### Calculated energy above the bulk, layer spacing and mean nearest-neighbour distance of sheets that contain tin

The energy above the bulk, layer spacing and mean nearest-neighbour distance of the 10 sheets that contain tin in the following table are calculated values, obtained with PBE+D3(BJ) as implemented in GPAW.

```json
[
  {"crystal": "GeSnBi4Te8", "form": "2 layers", "energy above the bulk (J/m²)": 0.51, "layer spacing (Å)": 13.8969, "mean nearest-neighbour distance (Å)": 3.022},
  {"crystal": "GeSnSb4Te8", "form": "2 layers", "energy above the bulk (J/m²)": 0.52, "layer spacing (Å)": 13.7236, "mean nearest-neighbour distance (Å)": 2.969},
  {"crystal": "GeSnBi4Se8", "form": "2 layers", "energy above the bulk (J/m²)": 0.45, "layer spacing (Å)": 13.1308, "mean nearest-neighbour distance (Å)": 2.828},
  {"crystal": "HgSnSe3", "form": "3 layers", "energy above the bulk (J/m²)": 0.43, "layer spacing (Å)": 9.2604, "mean nearest-neighbour distance (Å)": 2.722},
  {"crystal": "Sn4Se5S3", "form": "2 layers", "energy above the bulk (J/m²)": 0.37, "layer spacing (Å)": 5.9748, "mean nearest-neighbour distance (Å)": 2.651},
  {"crystal": "HfSnSeS3", "form": "2 layers", "energy above the bulk (J/m²)": 0.36, "layer spacing (Å)": 5.9054, "mean nearest-neighbour distance (Å)": 2.573},
  {"crystal": "CdSnS2", "form": "2 layers", "energy above the bulk (J/m²)": 0.39, "layer spacing (Å)": 7.5896, "mean nearest-neighbour distance (Å)": 2.545},
  {"crystal": "NbSn2Se2S4", "form": "2 layers", "energy above the bulk (J/m²)": 0.38, "layer spacing (Å)": 5.8761, "mean nearest-neighbour distance (Å)": 2.532},
  {"crystal": "TiSnSeS3", "form": "2 layers", "energy above the bulk (J/m²)": 0.41, "layer spacing (Å)": 5.8000, "mean nearest-neighbour distance (Å)": 2.490},
  {"crystal": "SnO", "form": "5 layers", "energy above the bulk (J/m²)": 0.59, "layer spacing (Å)": 4.7702, "mean nearest-neighbour distance (Å)": 2.236}
]
```

The mean nearest-neighbour distance and the layer spacing tend to rise together: where the mean nearest-neighbour distance is larger, the layer spacing is mostly larger too. Sn4Se5S3 and CdSnS2 go against this: Sn4Se5S3 has the larger mean nearest-neighbour distance of the two (2.651 Å against 2.545 Å), yet its layer spacing is smaller (5.9748 Å against 7.5896 Å). At one end of the range stands GeSnBi4Te8, whose mean nearest-neighbour distance of 3.022 Å is the largest in the table, and at the other end SnO, with 2.236 Å.